## Crystals that contain magnesium compared by minimum direct gaps

The table collects PBE results from GPAW for the minimum direct gaps of 20 crystals that contain magnesium. We use crystal structures that were previously relaxed with PBEsol. The mean atomic mass follows from the formula alone and is not a result of the calculations.

```
crystal      structure  minimum direct gap (eV)  mean atomic mass (u)
Mg3Te2Se          P3m1                     1.81                  67.8
Mg4CI4          I4/mmm                     0.57                  68.5
MgZn4Cd3O8        P3m1                     0.42                  46.9
MgZn3O4             Pm                     1.31                  35.6
MgZn3Te4         I-42m                     1.52                  91.4
Mg2Zn3CdTe6       P3m1                     1.13                  93.6
MgZn2SeS2         P3m1                     1.85                  49.7
MgCd2S3         Pmn2_1                     1.60                  57.6
MgZn5S6           P3m1                     2.35                  45.3
Mg3TeSeS          Imm2                     2.13                  51.9
Mg3Zn2Se5         C2/m                     0.57                  59.9
MgZnHg2Se4        Pmm2                     0.26                 100.8
MgTiB2O6           R-3                     3.01                  19.0
KMgAs           P6_3mc                     0.36                  46.1
MgSiP2          Pna2_1                     1.90                  28.6
MgZnCd2F8         Immm                     3.62                  38.9
MgF2            rutile                     7.12                  20.8
Sr2MgTeO6         C2/m                     2.72                  42.3
MgZnTe2            R3m                     1.40                  86.2
MgZn2S3           Imm2                     2.56                  41.9
```

- With 7.12 eV, MgF2 tops the table in minimum direct gap, and MgZnHg2Se4 comes last with 0.26 eV.
- The mean atomic mass mostly decreases as the minimum direct gap increases: a larger minimum direct gap usually comes with a lower mean atomic mass.
- MgZn3Te4 departs from this trend: its minimum direct gap is larger than that of KMgAs (1.52 eV against 0.36 eV), yet its mean atomic mass is higher (91.4 u against 46.1 u).